## Crystals of space group R-3m: density of states near the Fermi level, maximum atomic spin moment and degree of spin polarisation near the Fermi level

The table lists the density of states near the Fermi level, maximum atomic spin moment and degree of spin polarisation near the Fermi level of 13 crystals of space group R-3m. All values were calculated with r2SCAN+rVV10 in VASP 6.6.1. Structural relaxation was done separately, using PBE.

```
crystal	DOS within 0.2 eV of the Fermi level (states/eV per atom)	max. spin moment of an atom (μB)	degree of spin polarisation (%)
CoIr	1.138	2.1	48
Co2NiIr	1.100	2.0	69
CoPd	1.089	2.1	76
FeCo2Ni	1.035	2.8	75
FeNi2Pt	1.003	3.1	69
FeNi	0.913	2.9	71
FePd	0.852	3.2	68
FeCo	0.790	2.9	67
Mn3Fe3Ge2	0.629	3.0	11
AlCo	0.615	1.8	49
Ni2PdPt	0.584	1.0	46
Mn3Ni3Ge2	0.576	3.0	2
Fe2Co4SiPb	0.466	3.0	28
```

The degree of spin polarisation near the Fermi level generally increases with the density of states near the Fermi level. This holds for most, though not necessarily all, of the crystals. Compare CoIr with FeNi. The density of states near the Fermi level is 1.138 states/eV per atom for CoIr and 0.913 states/eV per atom for FeNi. The degree of spin polarisation near the Fermi level, however, is 48 % for CoIr and 71 % for FeNi, so that of CoIr is lower.